# Computed bulk modulus, lattice parameter a and lattice parameter b for a set of crystals of space group P2/m that contain nitrogen

The table below gives the bulk modulus, lattice parameter a and lattice parameter b of 13 crystals of space group P2/m that contain nitrogen, as calculated with PET-MAD-S 1.6 in UPET.

<table>
<tr><th>crystal</th><th>bulk modulus (GPa)</th><th>a (Å)</th><th>b (Å)</th></tr>
<tr><td>Y4Sc3InN8</td><td>165.40</td><td>5.762</td><td>3.345</td></tr>
<tr><td>Y2ScGaN4</td><td>170.92</td><td>5.702</td><td>3.278</td></tr>
<tr><td>Sc5InN6</td><td>191.72</td><td>5.527</td><td>3.197</td></tr>
<tr><td>Zr2TiN3</td><td>224.52</td><td>5.506</td><td>3.181</td></tr>
<tr><td>Sc3AlInN5</td><td>208.78</td><td>5.468</td><td>3.154</td></tr>
<tr><td>Sc5GaN6</td><td>203.94</td><td>5.462</td><td>3.144</td></tr>
<tr><td>Sc5AlN6</td><td>205.30</td><td>5.423</td><td>3.122</td></tr>
<tr><td>YInB2N4</td><td>123.88</td><td>5.375</td><td>3.522</td></tr>
<tr><td>ZrTi2N3</td><td>241.89</td><td>5.365</td><td>3.096</td></tr>
<tr><td>Ta2WMoCN</td><td>271.55</td><td>5.276</td><td>3.034</td></tr>
<tr><td>ZrHfTiRuN4</td><td>247.65</td><td>5.242</td><td>3.220</td></tr>
<tr><td>Ti6CN5</td><td>249.43</td><td>5.225</td><td>3.010</td></tr>
<tr><td>ScAl2GaN4</td><td>243.13</td><td>5.119</td><td>2.971</td></tr>
</table>

Taken as a whole, the table shows a lower bulk modulus for crystals whose lattice parameter b is larger. Compare ZrHfTiRuN4 and Sc5AlN6: the lattice parameter b is larger for ZrHfTiRuN4 (3.220 Å against 3.122 Å), whereas the bulk modulus of ZrHfTiRuN4 is higher (247.65 GPa against 205.30 GPa). This does not follow the tendency. At the upper end of the range in bulk modulus stands Ta2WMoCN, with 271.55 GPa. At the lower end stands YInB2N4, with 123.88 GPa. Down one group of the periodic table, with all other elements unchanged, the bulk modulus falls steadily: Sc5AlN6 205.30 GPa, Sc5GaN6 203.94 GPa, Sc5InN6 191.72 GPa. Averaged over the 3 crystals that contain yttrium, the bulk modulus amounts to 153.40 GPa. For the others, the average is 228.79 GPa.